**Calculated volume per atom, minimum direct gap and effective hole mass of crystals that contain tellurium**

We calculated the volume per atom, minimum direct gap and effective hole mass for 9 crystals that contain tellurium with r2SCAN+rVV10 in the unnamed plane-wave code. The results are given in the table.

```
crystal    structure  volume per atom (Å³)  minimum direct gap (eV)  hole mass (mₑ)
Pb3TeS2       I4/mmm                29.066                      0.4             0.2
GeBiSbTe4       R-3m                31.790                      0.6             0.1
Sc2SnTe4        R-3m                30.730                      0.8             0.4
PbBi2Te4        R-3m                34.772                      0.8             0.2
Cd5TeSe3S       Imm2                28.843                      0.9             0.3
Y2Ge2Te5       P-3m1                30.914                      1.0             0.6
ZnSnTe2        P-6m2                37.356                      1.2             0.6
WMoTeSe3          Cm                21.957                      1.2             1.0
AlGeTe3        P-31m                29.859                      1.5             0.3
```

As a rule, though not without exceptions, the crystals with the larger effective hole mass were also those with the larger minimum direct gap. This did not hold for Y2Ge2Te5 and AlGeTe3. Although the effective hole mass was larger for Y2Ge2Te5 (0.6 mₑ) than for AlGeTe3 (0.3 mₑ), the minimum direct gap of Y2Ge2Te5 (1.0 eV) was smaller than that of AlGeTe3 (1.5 eV). The effective hole mass was largest for WMoTeSe3 and smallest for GeBiSbTe4, with values of 1.0 mₑ and 0.1 mₑ.